Calculated mean nearest-neighbour distance and maximum zone-centre phonon frequency without LO shift of crystals of four elements

The table lists the mean nearest-neighbour distance and maximum zone-centre phonon frequency without LO shift of 10 crystals of four elements. All values were calculated with SevenNet-l3i5 in SevenNet 0.13.0.

| crystal | mean nearest-neighbour distance (Å) | max. phonon at Γ, no LO shift (cm⁻¹) |
|---|---|---|
| Sr3HfTiO7 (I4mm) | 2.148 | 666 |
| SrCdTeO (Cmcm) | 2.523 | 510 |
| GaNiAgPd (Cm) | 2.668 | 226 |
| NaNbSb2O6 (P4mm) | 2.069 | 848 |
| Ti2NbMoN4 (P3m1) | 2.154 | 654 |
| B3AsPN (P3m1) | 1.778 | 1119 |
| SiGe2PbO8 (P2) | 1.846 | 776 |
| SrTiGaIr (F-43m) | 2.847 | 230 |
| Fe2Ni2Pd3Pt (Pmm2) | 2.621 | 255 |
| Li2NbSbS6 (R-3) | 2.479 | 343 |

The maximum zone-centre phonon frequency without LO shift and the mean nearest-neighbour distance tend to move in opposite directions. A higher maximum zone-centre phonon frequency without LO shift mostly goes with a smaller mean nearest-neighbour distance. One exception is SrCdTeO. It has a higher maximum zone-centre phonon frequency without LO shift than Li2NbSbS6 (510 cm⁻¹ against 343 cm⁻¹), but a larger mean nearest-neighbour distance (2.523 Å against 2.479 Å). The largest value of the mean nearest-neighbour distance is 2.847 Å, for SrTiGaIr. The smallest is 1.778 Å, for B3AsPN.